For 9 crystals of space group I4/mmm, volume per atom and density were calculated with UPET 0.3.1 at the PET-OMat-S level, and the results are collected below. The mean atomic mass is not a calculated result but follows from the formula.

```json
[
  {"crystal": "ZrW2N3", "mean atomic mass (u)": 83.5, "volume per atom (Å³)": 10.9, "density (g/cm³)": 12.74},
  {"crystal": "Al6Co", "mean atomic mass (u)": 31.5, "volume per atom (Å³)": 15.1, "density (g/cm³)": 3.48},
  {"crystal": "Sr2IrO4", "mean atomic mass (u)": 61.6, "volume per atom (Å³)": 14.2, "density (g/cm³)": 7.19},
  {"crystal": "YSc2N3", "mean atomic mass (u)": 36.8, "volume per atom (Å³)": 12.7, "density (g/cm³)": 4.82},
  {"crystal": "PrNi2Si2", "mean atomic mass (u)": 62.9, "volume per atom (Å³)": 16.0, "density (g/cm³)": 6.55},
  {"crystal": "Ni2Pd", "mean atomic mass (u)": 74.6, "volume per atom (Å³)": 12.4, "density (g/cm³)": 10.00},
  {"crystal": "Nb4N3", "mean atomic mass (u)": 59.1, "volume per atom (Å³)": 12.2, "density (g/cm³)": 8.04},
  {"crystal": "FeCo2", "mean atomic mass (u)": 57.9, "volume per atom (Å³)": 11.2, "density (g/cm³)": 8.59},
  {"crystal": "LaCo2B2", "mean atomic mass (u)": 55.7, "volume per atom (Å³)": 13.2, "density (g/cm³)": 6.98}
]
```

With some exceptions, the crystals whose volume per atom is larger show a lower density. The trend does not hold for Sr2IrO4 and YSc2N3. Although Sr2IrO4 has the larger volume per atom (14.2 Å³ against 12.7 Å³), its density is higher: 7.19 g/cm³ against 4.82 g/cm³. Mean atomic mass decides the comparison here: 61.6 u for Sr2IrO4 against 36.8 u for YSc2N3. Density is that mass divided by the volume per atom, so Sr2IrO4 ends up denser even though its volume per atom is larger.